**Results for films that contain silicon: ionisation energy, minimum direct gap and electron affinity**

The table lists the ionisation energy, minimum direct gap and electron affinity of 15 films that contain silicon, calculated with PBE0@PBE in GPAW. The geometries were taken from an earlier relaxation with PBE.

```
crystal         crystal structure              film  ionisation energy (eV)  minimum direct gap (eV)  electron affinity (eV)
Y2Si2O7(110)                 C2/m             5.4 Å                   7.824                      6.1                   1.698
Si2CN4(100)                  Aea2            11.1 Å                   7.833                      5.9                   1.967
MgSiN2(100)                Pna2_1             8.0 Å                   6.105                      4.2                   1.982
Si3Ge(11-20)                 P3m1   3.9 Å, H-capped                   6.357                      4.6                   2.042
Si5Ge(11-20)                 P3m1   3.9 Å, H-capped                   5.857                      3.5                   2.344
SiGe(110)             zinc blende  15.9 Å, H-capped                   5.172                      2.2                   2.998
SiO2(100)                  rutile             4.2 Å                  10.668                      7.3                   3.399
SiGeO4(110)                C222_1            15.2 Å                  10.043                      6.7                   3.454
NbSi2BiO8(100)              I-4m2             6.9 Å                   7.925                      4.5                   3.465
LaNbSi2O8(100)              I-4m2             7.0 Å                   8.711                      5.3                   3.575
SiSe2(110)                  I-42d             6.0 Å                   7.189                      3.5                   3.686
ZnSiN2(11-20)                P3m1             4.6 Å                   6.968                      3.2                   3.732
HfSiO4(110)                 F-43m            11.7 Å                   7.206                      3.4                   3.866
SiSnC2(11-20)                P3m1             8.4 Å                   5.682                      1.7                   4.005
SnSiO4(010)                  Cmmm             9.8 Å                   8.726                      3.7                   5.110
```

On the whole, the minimum direct gap is larger where the ionisation energy is higher, although the tendency is not strict. The tendency does not hold for HfSiO4(110) compared with MgSiN2(100). With ionisation energy values of 7.206 eV and 6.105 eV, their minimum direct gaps are 3.4 eV and 4.2 eV, so the minimum direct gap of HfSiO4(110) is smaller. The tendency is also broken by SnSiO4(010) and Y2Si2O7(110): the ionisation energy is higher for SnSiO4(010) (8.726 eV) than for Y2Si2O7(110) (7.824 eV), yet the minimum direct gap of SnSiO4(010), 3.7 eV, is smaller than the 6.1 eV found for Y2Si2O7(110). The minimum direct gap is largest for SiO2(100), with 7.3 eV, and smallest for SiSnC2(11-20), with 1.7 eV. Among the 7 crystals that contain oxygen, the minimum direct gap averages 5.3 eV, against 3.6 eV among the others.